**Table of mean nearest-neighbour distance and band gap for crystals of space group Pmm2 that contain lead**

Calculated values of the mean nearest-neighbour distance and band gap for 17 crystals of space group Pmm2 that contain lead are collected in the table. The calculations used LDA in CP2K. Only the formula is needed for the mean atomic mass, so it does not depend on the calculations.

\begin{tabular}{lrrr}
\hline
crystal & mean nearest-neighbour distance (Å) & band gap (eV) & mean atomic mass (u) \\
\hline
ZrTiPb2O6 & 2.0141 & 2.187 & 64.95 \\
TiSnPb2O6 & 2.0196 & 2.145 & 67.70 \\
ZrSnPb2O6 & 2.0941 & 2.087 & 72.03 \\
ZrTi2Pb3O9 & 1.9997 & 1.932 & 63.50 \\
VInPb2O6 & 1.9460 & 1.097 & 67.62 \\
CdPbSeS & 2.6208 & 0.546 & 107.66 \\
MgPbSeS & 2.5773 & 0.333 & 85.63 \\
HgPb3Te3S & 2.8304 & 0.232 & 154.63 \\
SiGePb2 & 2.5300 & 0.000 & 128.78 \\
SnPbSe2 & 2.9240 & 0.000 & 120.96 \\
Pb2SeS & 2.9293 & 0.000 & 131.36 \\
SnPbSeS & 2.8245 & 0.000 & 109.24 \\
PbSnS2 & 2.8111 & 0.000 & 97.51 \\
SiGeSnPb & 2.5360 & 0.000 & 106.66 \\
SiGe2Pb & 2.4762 & 0.000 & 95.14 \\
SnPbTeSe & 2.9498 & 0.000 & 133.12 \\
SnPbTe2 & 3.0904 & 0.000 & 145.28 \\
\hline
\end{tabular}

A higher mean atomic mass mostly goes with a larger mean nearest-neighbour distance in this table. SiGePb2 goes against this tendency. Its mean atomic mass is higher than that of PbSnS2 (128.78 u against 97.51 u), yet its mean nearest-neighbour distance, 2.5300 Å, is smaller than the 2.8111 Å of PbSnS2. At the top of the range of mean nearest-neighbour distance is SnPbTe2 with 3.0904 Å. At the bottom is VInPb2O6 with 1.9460 Å.

As a rule, LDA tends to give smaller band gaps than those found by measurement.